Calculated minimum direct gaps of crystals that contain selenium

The values below are calculated with mBJ in VASP 6.6.1 and cover the minimum direct gaps of 17 crystals that contain selenium. A relaxation with r2SCAN provides the crystal structures used here. Unlike the other columns, the mean atomic mass comes directly from the formula rather than from the calculations.

```
crystal       structure  mean atomic mass (u)  minimum direct gap (eV)
CdHgTeSe            R3m                   130                    0.290
Ge2Sb2Se5            Cm                    87                    0.315
InCuSe2           P-4m2                    84                    0.347
NaLiSb2Se4         Pmm2                    74                    0.506
Cd2Hg2TeSeS2       Amm2                   112                    0.601
CuBiSeO          P4/nmm                    92                    0.960
ZnCd5Se6           C2/m                    92                    1.119
Ag2Se              Cmcm                    98                    1.164
Cd3TeSe2         P6_3mc                   104                    1.367
ScTlSe2            R-3m                   102                    1.526
Sn2SeS3            R-3m                    69                    1.552
Al3CuAs2Se2       P-4m2                    57                    1.581
Zn5TeSe4          I-4m2                    77                    2.402
Mg3TeSe2           P3m1                    60                    2.823
Zn5Se2S3             Cm                    58                    3.215
MgZn2Se2S          Imm2                    58                    3.261
ZnBeSe2           I-42d                    58                    3.729
```

The mean atomic mass and the minimum direct gap run in opposite directions, with a higher mean atomic mass generally going with a smaller minimum direct gap. The tendency does not hold for Cd3TeSe2 and InCuSe2. With a mean atomic mass of 104 u, Cd3TeSe2 exceeds InCuSe2 (84 u) in this respect, but its minimum direct gap of 1.367 eV is larger than that of InCuSe2, which is 0.347 eV.